# Worked example: maximum atomic spin moment, Fermi velocity and degree of spin polarisation near the Fermi level for crystals that contain titanium

This exercise uses calculated data for 6 crystals that contain titanium. The table gives maximum atomic spin moment, Fermi velocity and degree of spin polarisation near the Fermi level, obtained with SCAN in VASP. Before these calculations, all structures had been relaxed with PBE.

| crystal | max. spin moment of an atom (μB) | mean Fermi velocity (×10⁵ m/s) | degree of spin polarisation (%) |
|---|---|---|---|
| TiPdPt2 (P4mm) | 0.6 | 4.9 | 11.88 |
| TiCrC2 (P4/mmm) | 2.0 | 3.2 | 66.43 |
| TiTaAg2 (P4/mmm) | 0.8 | 5.0 | 14.22 |
| TiAl2Co (R-3m) | 1.6 | 2.8 | 19.03 |
| TiCo2Ag (P-6m2) | 1.6 | 3.1 | 20.91 |
| TiCoGe2 (P4/mmm) | 0.8 | 3.6 | 3.53 |

Compare any two crystals in the table. In most cases, the one with the higher degree of spin polarisation near the Fermi level also has the larger maximum atomic spin moment. An example against the trend is TiPdPt2 compared with TiCoGe2. With 11.88 % against 3.53 %, TiPdPt2 has the higher degree of spin polarisation near the Fermi level. Its maximum atomic spin moment, however, is smaller: 0.6 μB against 0.8 μB.